Below are 9 crystals that contain manganese with their maximum atomic spin moments. The values come from calculations with r2SCAN, run in VASP. The crystal structures were relaxed beforehand with a different method, PBE. Note on the mean atomic mass: it is taken from the formula. It was not calculated.

```
crystal             mean atomic mass (u)  max. spin moment of an atom (μB)
MnCdTe2 (Pmn2_1)                  105.64                             4.431
Mn2PdPt (P4/mmm)                  102.84                             4.137
Mn2Fe3Ni4Pd (P4mm)                 61.86                             3.829
MnFe2CoNi8 (P4mm)                  57.93                             3.655
MnFeCo2 (Immm)                     57.16                             3.268
NbMnN (I-4m2)                      53.95                             3.412
MnPtO4 (Cmmm)                      52.34                             2.939
Sr2HfMnO6 (P4/mmm)                 50.47                             2.924
TiMnCd2O6 (P4/mmm)                 42.36                             2.766
```

Crystals with a larger maximum atomic spin moment mostly have a higher mean atomic mass. NbMnN is an exception. Its maximum atomic spin moment is larger than that of MnFeCo2 (3.412 μB against 3.268 μB). But its mean atomic mass is lower: 53.95 u against 57.16 u. The largest value of the maximum atomic spin moment is 4.431 μB, for MnCdTe2. The smallest is 2.766 μB, for TiMnCd2O6.